Density of states near the Fermi level and maximum atomic spin moment of point defects in crystals that contain germanium

The table lists density of states near the Fermi level and maximum atomic spin moment for 10 point defects in crystals that contain germanium, all computed with PBE in the unnamed code.

```
crystal      crystal structure                                                             defect  DOS within 0.4 eV of the Fermi level (states/eV per atom)  max. spin moment of an atom (μB)
TiCoGe                   P-62m                                   N interstitial, cell of 28 atoms                                                       0.76                               0.5
Co3RuSi3Ge                  R3                                         Fe-doped, cell of 32 atoms                                                       0.54                               0.7
Co3Ge2                   P-6m2                                         Sn-doped, cell of 30 atoms                                                       1.07                               1.0
Ni2Pt2Si3Ge               P4mm  Co-doped, −2% biaxial strain in the (001) plane, cell of 32 atoms                                                       0.31                               1.5
Ti4Co7Ge6                Im-3m                                Co-on-Ti antisite, cell of 34 atoms                                                       0.73                               1.6
Ni4Si3Ge                    Pm                                         Co-doped, cell of 32 atoms                                                       0.38                               1.7
Ni2SiGe                 Pmc2_1                                                             25% Co                                                       0.49                               1.8
Mn3Fe3Ge2                 Amm2                                   C interstitial, cell of 33 atoms                                                       0.91                               2.0
Fe3Ge               Cu3Au type                                       Fe vacancy, cell of 31 atoms                                                       0.77                               2.3
FeCu2GeS4                I-42m                                         Al-doped, cell of 32 atoms                                                       0.36                               3.1
```

At 1.07 states/eV per atom, the density of states near the Fermi level of Sn-doped Co3Ge2 is the highest here. The density of states near the Fermi level of Co-doped Ni2Pt2Si3Ge, 0.31 states/eV per atom, is the lowest. There is no clear relation between the density of states near the Fermi level and the maximum atomic spin moment in this table. Similar density of states near the Fermi level does not mean similar maximum atomic spin moment: the N interstitial in TiCoGe and the Fe vacancy in Fe3Ge have 0.76 states/eV per atom and 0.77 states/eV per atom, but 0.5 μB and 2.3 μB.